Computed gap between filled and empty levels, substitution energy and distance to the site's neighbours across point defects in crystals that contain titanium

Using the unnamed code with HSE06, we calculated the gap between filled and empty levels, substitution energy and distance to the site's neighbours of 9 point defects in crystals that contain titanium. The results are tabulated here.

```
crystal,crystal structure,defect,gap between filled and empty levels (eV),substitution energy (eV),mean distance to neighbours (Å)
TiZnO3,R-3,"Cd-doped, cell of 40 atoms",4.84,0.95,2.258
Ti3Pb2O8,C2/m,"Sb-doped, cell of 26 atoms",1.50,0.96,1.978
BaTiS4,C2/c,"Nb-doped, cell of 48 atoms",1.27,1.40,2.487
TiFe4Si3,P4/mmm,"As-doped, cell of 32 atoms",0.00,2.98,2.380
BaTiO3,Amm2,"S-doped, cell of 40 atoms",3.48,3.84,2.333
Sr3Ti2O7,I4/mmm,"S-doped, cell of 48 atoms",2.89,4.06,2.329
TiAl2O5,Cmcm,"Se-doped, cell of 48 atoms",3.42,5.74,2.353
SrTiO3,I4/mcm,"C-doped, cell of 40 atoms",2.29,8.60,2.072
TiO2,I4_1/amd,"Bi-doped, cell of 30 atoms",0.90,8.62,2.146
```

Across these crystals, substitution energy does not follow gap between filled and empty levels in any evident way. The highest substitution energy in the table belongs to Bi-doped TiO2 (8.62 eV), the lowest to Cd-doped TiZnO3 (0.95 eV). The defects considered are neutral. Their energies are given for atoms exchanged with the pure elements.